# Carbon vacancies: gap between filled and empty levels, maximum atomic spin moment, maximum shift of a host atom and outward shift of the neighbours

I calculated the gap between filled and empty levels, maximum atomic spin moment, maximum shift of a host atom and outward shift of the neighbours of 8 carbon vacancies with r2SCAN in the unnamed plane-wave code, and the results are in the table below.

| crystal | crystal structure | defect | gap between filled and empty levels (eV) | max. spin moment of an atom (μB) | max. shift of a host atom (Å) | mean outward shift of neighbours (Å) |
|---|---|---|---|---|---|---|
| CaCN2 | R-3m | C vacancy, cell of 51 atoms | 1.74 | 0.36 | 0.6 | −0.6 |
| Y2CN2O2 | P6_3/mmc | C vacancy, cell of 41 atoms | 1.53 | 0.41 | 0.6 | −0.6 |
| Na2PtC2 | P-3m1 | C vacancy, cell of 29 atoms | 0.37 | 0.67 | 0.3 | −0.3 |
| ZnCdC2O6 | R-3 | C vacancy, cell of 39 atoms | 0.00 | 1.13 | 0.1 | 0.0 |
| SiC | wurtzite | C vacancy, −0.75% biaxial strain in the (0001) plane, cell of 47 atoms | 0.00 | 0.11 | 0.1 | 0.0 |
| ZnCO3 | R-3c | C vacancy, cell of 39 atoms | 0.00 | 1.12 | 0.0 | 0.0 |
| Si4SnC5 | I-4m2 | C vacancy (site 1 of 3), cell of 49 atoms | 0.19 | 0.07 | 0.1 | 0.0 |
| C | P6_3/mmc | C vacancy, cell of 71 atoms | 0.00 | 0.33 | 0.1 | 0.1 |

The outward shift of the neighbours and the gap between filled and empty levels mostly move in opposite directions here: when the outward shift of the neighbours is larger, the gap between filled and empty levels tends to be smaller.